# Calculated band gap, transverse speed of sound and elastic constant C44 for crystals of space group R-3m

This brief covers 11 crystals of space group R-3m. Their band gap, transverse speed of sound and elastic constant C44 were calculated with PBEsol, run in VASP.

```
crystal,band gap (eV),transverse speed of sound (km/s),C44 (GPa)
Cu3AgO2,0.689,1.27,6.2
Cs2BrCl,4.500,1.31,10.4
RbBiSe2,1.043,1.82,23.4
RbLaSe2,2.164,2.03,20.4
In2AsP,0.000,2.23,45.6
CsScSe2,1.152,2.28,27.6
GaIn3Cd2O8,0.995,2.65,42.9
HfNbSi2,0.000,2.72,112.9
NiCu,0.000,2.96,66.1
Ca2BrN,2.314,3.28,33.1
ZrHfN2,0.000,3.94,210.3
```

On the whole, the band gap falls as the elastic constant C44 rises. Compare Ca2BrN with Cu3AgO2: the elastic constant C44 is 33.1 GPa against 6.2 GPa, so higher for Ca2BrN, while the band gap of Ca2BrN is larger, 2.314 eV against 0.689 eV.